For 11 crystals of four elements, the formation energy and volume per atom were calculated with r2SCAN using VASP, and the results are collected in the table. Unlike the other columns, the mean atomic mass did not come from the calculations. It followed directly from the formula.

<table>
<tr><th>crystal</th><th>formation energy (eV/atom)</th><th>mean atomic mass (u)</th><th>volume per atom (Å³)</th></tr>
<tr><td>SnPb2SeS2 (I4/mmm)</td><td>−0.581</td><td>113</td><td>26.86</td></tr>
<tr><td>Ge2Sn2TeSe3 (P4/mmm)</td><td>−0.187</td><td>93</td><td>26.01</td></tr>
<tr><td>Mg4HfTiSe8 (P222_1)</td><td>−1.401</td><td>68</td><td>24.11</td></tr>
<tr><td>TiPdTe2S2 (P2/m)</td><td>−0.639</td><td>79</td><td>22.97</td></tr>
<tr><td>Ag4SiGeS6 (P1)</td><td>−0.384</td><td>60</td><td>21.64</td></tr>
<tr><td>CsRbAs2O4 (Pmc2_1)</td><td>−1.660</td><td>54</td><td>21.33</td></tr>
<tr><td>LaHfNO2 (I2_12_12_1)</td><td>−3.210</td><td>73</td><td>13.80</td></tr>
<tr><td>GaBiTeO6 (P312)</td><td>−1.545</td><td>56</td><td>12.86</td></tr>
<tr><td>LuScIn2N4 (P2/m)</td><td>−1.030</td><td>63</td><td>12.58</td></tr>
<tr><td>MgTi2ZnO6 (R3)</td><td>−2.995</td><td>28</td><td>10.29</td></tr>
<tr><td>TiTa2V2C5 (I4/mmm)</td><td>−0.701</td><td>57</td><td>10.20</td></tr>
</table>

The largest volume per atom in the table was found for SnPb2SeS2 (26.86 Å³), the smallest volume per atom for TiTa2V2C5 (10.20 Å³). Crystals with a larger volume per atom mostly had a higher mean atomic mass as well. The tendency did not hold for CsRbAs2O4 and LuScIn2N4. Although the volume per atom of CsRbAs2O4 was larger (21.33 Å³, compared with 12.58 Å³), its mean atomic mass came out lower (54 u, compared with 63 u).